We ran r2SCAN calculations in GPAW on 10 crystals that contain selenium and collected their formation energies in the table below. Keep in mind that the mean atomic mass is fixed by the formula and is not an output of the calculations.

| crystal | structure | mean atomic mass (u) | formation energy (eV/atom) |
|---|---|---|---|
| Au3Se2 | P-42_1m | 149.77 | 0.1558 |
| ZrSnSe4 | Imma | 87.64 | -0.9446 |
| CdHgTeSe | I-4m2 | 129.89 | -0.4424 |
| TiSn3Te2Se2S4 | C2/m | 78.78 | -0.5841 |
| InCuSeS | P-4 | 72.35 | -0.6054 |
| Bi2AsSeCl | I-4m2 | 121.46 | -0.0177 |
| ScAl2InSe6 | Cm | 68.76 | -1.0980 |
| Mg3CdSe4 | Cm | 62.65 | -1.2927 |
| Ir3Te5Se | Cm | 143.74 | -0.3809 |
| ZnSe | P6_3mc | 72.18 | -0.8515 |

If you sort by formation energy, you will see the mean atomic mass climb along with it for most of the crystals, though not for every one. Take InCuSeS (formation energy -0.6054 eV/atom, mean atomic mass 72.35 u) and ZrSnSe4 (formation energy -0.9446 eV/atom, mean atomic mass 87.64 u). The first has the higher formation energy, but its mean atomic mass is lower, which goes against the trend. The highest formation energy belongs to Au3Se2, with 0.1558 eV/atom, and the lowest formation energy to Mg3CdSe4, with -1.2927 eV/atom.